Point defects in crystals that contain tungsten and their calculated change in volume per atom, distance to the site's neighbours and density of states near the Fermi level

For 7 point defects in crystals that contain tungsten, the change in volume per atom, distance to the site's neighbours and density of states near the Fermi level given below were obtained from LDA calculations performed in VASP.

<table>
<tr><th>crystal</th><th>crystal structure</th><th>defect</th><th>change in volume (%)</th><th>mean distance to neighbours (Å)</th><th>DOS within 0.4 eV of the Fermi level (states/eV per atom)</th></tr>
<tr><td>W2B</td><td>I4/mcm</td><td>Ga-doped, cell of 24 atoms</td><td>2.91</td><td>2.461</td><td>0.555</td></tr>
<tr><td>TaWMo3P5</td><td>P3m1</td><td>6.67% Se</td><td>0.83</td><td>2.529</td><td>0.420</td></tr>
<tr><td>TiW</td><td>Cmmm</td><td>6.25% Hf</td><td>0.82</td><td>2.757</td><td>1.193</td></tr>
<tr><td>TiWN</td><td>Cm</td><td>11.1% Zr</td><td>1.65</td><td>2.148</td><td>0.403</td></tr>
<tr><td>WMoSi3Ge</td><td>P4mm</td><td>16.7% Zn, +2% biaxial strain in the (001) plane</td><td>1.45</td><td>2.677</td><td>0.377</td></tr>
<tr><td>RbWN2F</td><td>P4/mmm</td><td>25% C</td><td>2.45</td><td>2.069</td><td>0.312</td></tr>
<tr><td>W</td><td>bcc</td><td>12.5% Mo</td><td>−0.31</td><td>2.719</td><td>0.523</td></tr>
</table>

For the majority of entries, a larger distance to the site's neighbours is accompanied by a smaller change in volume per atom. Ga-doped W2B and TiWN with 11.1% Zr run counter to this trend. The distance to the site's neighbours is 2.461 Å for Ga-doped W2B and 2.148 Å for TiWN with 11.1% Zr, whereas the change in volume per atom is 2.91 % and 1.65 %, so that the change in volume per atom of Ga-doped W2B is larger despite its larger distance to the site's neighbours.